Films with (11-20) faces: ionisation energy, electron affinity and band gap

For 17 films with (11-20) faces, the table gives the ionisation energy, electron affinity and band gap as calculated with PBE+D3(BJ) using GPAW 26.7.0. The crystal structures were relaxed with PBE beforehand.

```
crystal,crystal structure,film,ionisation energy (eV),electron affinity (eV),band gap (eV)
MgZnSe2(11-20),P3m1,8.3 Å,6.1,3.7,2.366
Mg2SeS(11-20),P3m1,10.3 Å,6.3,3.4,2.872
ZnCdO2(11-20),P3m1,6.9 Å,5.8,4.9,0.933
GaInSbP(11-20),P3m1,6.4 Å,4.8,4.4,0.359
In3SbAsP(11-20),P3m1,8.9 Å,4.9,4.0,0.825
Ge3Sn(11-20),R3m,"6.4 Å, H-capped",4.5,3.5,0.998
ZnSiN2(11-20),R-3m,5.7 Å,5.4,4.3,1.135
Li4CdP2(11-20),R-3m,6.6 Å,4.2,3.3,0.921
Ga2AsP(11-20),R3m,8.0 Å,5.2,4.0,1.210
Ga2AsN(11-20),P3m1,3.6 Å,5.2,3.1,2.075
GaInAsN(11-20),R3m,3.7 Å,5.1,3.7,1.395
GaBAs2(11-20),R3m,11.2 Å,4.6,4.2,0.370
Cd2Si2BiAs3(11-20),–,"8 Å, Bi at the surface",4.4,4.2,0.245
Ga2InSb2P(11-20),P3m1,6.5 Å,4.8,4.3,0.476
SiPb(11-20),wurtzite,8.8 Å,4.5,4.1,0.374
ZnCdTe2(11-20),P3m1,4.5 Å,5.6,3.2,2.378
In2SbAs(11-20),R3m,9.1 Å,4.7,4.1,0.675
```

- At 4.9 eV, the electron affinity of ZnCdO2(11-20) is the largest in the table. That of Ga2AsN(11-20), at 3.1 eV, is the smallest.
- A larger band gap mostly goes with a smaller electron affinity.
- ZnCdO2(11-20) has a larger band gap than SiPb(11-20) (0.933 eV against 0.374 eV). Its electron affinity, at 4.9 eV, is nevertheless larger than the 4.1 eV of SiPb(11-20).
- The band gap hardly separates ZnCdO2(11-20) from Li4CdP2(11-20) (0.933 eV against 0.921 eV), while the electron affinity does (4.9 eV against 3.3 eV).